### Calculated band gap, lattice parameter a and minimum optical phonon frequency of crystals of space group P-31m

Calculated band gap, lattice parameter a and minimum optical phonon frequency are given for 7 crystals of space group P-31m, using PBE as implemented in Quantum ESPRESSO 7.5.

```
crystal	band gap (eV)	a (Å)	min. optical phonon at Γ (cm⁻¹)
PbSb2O6	1.9	5.40	67
BaSb2O6	2.8	5.40	87
SrSb2O6	2.7	5.37	116
Li2ZrF6	6.8	5.06	161
Li2NbF6	0.0	5.02	161
Li2HfF6	7.7	5.05	161
Li2SnF6	5.0	5.04	165
```

- The 3 crystals that contain oxygen have a mean lattice parameter a of 5.39 Å, the others 5.04 Å.
- Where the minimum optical phonon frequency is higher, the lattice parameter a is usually smaller.
- This does not hold for Li2SnF6 and Li2NbF6: Li2SnF6 has the higher minimum optical phonon frequency (165 cm⁻¹ against 161 cm⁻¹), but its lattice parameter a is larger (5.04 Å against 5.02 Å).